For 12 crystals that contain tin, the table reports the density of states near the Fermi level and formation energy, computed at the PBE level in VASP 6.6.1.

```
crystal            DOS within 0.2 eV of the Fermi level (states/eV per atom)  formation energy (eV/atom)
TiSi3SnC3 (P3m1)                                                       0.309                        0.34
SiSn (Pmma)                                                            0.151                        0.16
ZrSi2SnC2 (Imm2)                                                       0.519                        0.16
SnPbBiSb (R3m)                                                         0.534                        0.14
GaSn (CsCl type)                                                       0.487                        0.06
Cu3Sn (P6_3/mmc)                                                       0.270                        0.00
In2AuSn (P3m1)                                                         0.487                       -0.04
Ti4Cr2AlSn (R-3m)                                                      0.527                       -0.15
HgSnTeSe (P4/mmm)                                                      0.399                       -0.20
Ga2Ni3Sn2 (Cm)                                                         0.480                       -0.24
Li5Sn2 (R-3m)                                                          0.174                       -0.41
Sr2NbSnO6 (Fm-3m)                                                      0.212                       -2.45
```

TiSi3SnC3 shows the highest formation energy in the set, 0.34 eV/atom, while Sr2NbSnO6 shows the lowest, -2.45 eV/atom. These data do not suggest a clear dependence of the formation energy on the density of states near the Fermi level.